## Results for crystals that contain niobium: birefringence, volume per atom and refractive index

Calculations with PBEsol, performed in the unnamed plane-wave code, provide the birefringence, volume per atom and refractive index of the 10 crystals that contain niobium tabulated below.

| crystal | structure | birefringence, extraordinary less ordinary index | volume per atom (Å³) | long-wavelength refractive index |
|---|---|---|---|---|
| Sr2NbGaO6 | Fm-3m | 0.0000 | 12.20 | 2.188 |
| KNbO3 | R-3 | -0.3529 | 15.01 | 1.963 |
| MgTaNbO6 | P-42_1m | 0.0989 | 11.38 | 2.355 |
| Na2TaNbO6 | R-3 | 0.0255 | 11.84 | 2.390 |
| BaSrCa2Nb2O9 | P-3m1 | -0.1997 | 15.45 | 2.001 |
| Ba2SrCaNb2O9 | P-3m1 | -0.1138 | 15.10 | 2.128 |
| CsNbO3 | P4mm | -0.2904 | 17.65 | 2.075 |
| NaNbO3 | R-3 | -0.4192 | 12.81 | 2.001 |
| LiNbO3 | R-3 | -0.4200 | 11.05 | 2.119 |
| TaNbH2O6 | R-3 | -0.0178 | 8.87 | 2.700 |

In general, the refractive index is higher where the birefringence is higher. Against this tendency, BaSrCa2Nb2O9 has a higher birefringence than LiNbO3 (-0.1997 and -0.4200) but a lower refractive index (2.001 and 2.119). The series LiNbO3 2.119, NaNbO3 2.001, KNbO3 1.963 replaces one element by successive members further down the same group. The refractive index decreases with every step.